### Data for films that contain aluminium: calculated work function, mean nearest-neighbour distance and surface energy

This table collects calculated work function, mean nearest-neighbour distance and surface energy for 9 films that contain aluminium. The method throughout is PBEsol, and the program is the unnamed code.

| crystal | crystal structure | film | work function (eV) | mean nearest-neighbour distance (Å) | surface energy (J/m²) |
|---|---|---|---|---|---|
| Sc4AlN5(100) | C2/m | 9.0 Å | 3.40 | 2.03 | 3.61 |
| SrAlGe(11-20) | P-6m2 | 12.9 Å | 3.80 | 2.77 | 0.90 |
| TaAl3(100) | I4/mmm | 3.8 Å | 4.33 | 2.66 | 2.20 |
| AlAg8(001) | I4/mmm | 8.1 Å | 4.45 | 2.78 | 1.18 |
| Al2Cu(010) | Cmcm | 5.8 Å | 4.49 | 2.61 | 1.30 |
| AlCu8(110) | I4/mmm | 10.8 Å | 4.58 | 2.50 | 1.85 |
| Al3Ni2(11-20) | P-3m1 | 4.0 Å | 4.62 | 2.40 | 1.89 |
| Al3Pt2(10-10) | P-3m1 | 7.3 Å | 4.77 | 2.46 | 2.07 |
| AlGaNi4Re2(100) | C2/m | 10.6 Å | 4.85 | 2.43 | 2.53 |

- As a rule, crystals with a higher surface energy have a smaller mean nearest-neighbour distance, though the tendency is not strict.
- TaAl3(100) and AlCu8(110) show an exception. The surface energy is higher for TaAl3(100) (2.20 J/m², against 1.85 J/m² for AlCu8(110)), yet the mean nearest-neighbour distance of TaAl3(100) is larger: 2.66 Å against 2.50 Å.
- The largest mean nearest-neighbour distance in the table belongs to AlAg8(001) (2.78 Å). The smallest mean nearest-neighbour distance belongs to Sc4AlN5(100) (2.03 Å).